The table below lists the lattice parameter a and band gap of 11 crystals of space group P4/mmm. I calculate all values with PBE+U in VASP 6.6.1. Whether all of these crystals can be made is not something these calculations show, and some exist only on paper.

| crystal | a (Å) | band gap (eV) |
|---|---|---|
| BaZr2SnO6 | 4.21 | 3.02 |
| BaHf2SnO6 | 4.17 | 3.15 |
| ZrTiPb2O6 | 4.10 | 2.22 |
| Sr3Ti2SnO9 | 4.03 | 2.31 |
| TiTaPb2O6 | 4.04 | 0.00 |
| NaLaHf2O6 | 4.08 | 3.50 |
| EuPd2As2 | 4.30 | 0.00 |
| LaBi2ClO4 | 3.99 | 1.29 |
| Ce3HfO8 | 3.80 | 2.17 |
| BaTiSO2 | 4.15 | 0.90 |
| Ba2TiTaO6 | 4.09 | 0.00 |

Sr3Ti2SnO9 has a band gap of 2.31 eV and TiTaPb2O6 one of 0.00 eV, although their lattice parameter a is almost the same (4.03 Å and 4.04 Å). I see no clear relation between the lattice parameter a and the band gap in this table. Averaged over the crystals that contain hafnium, 3 in all, the band gap is 2.94 eV. For the rest it is 1.22 eV.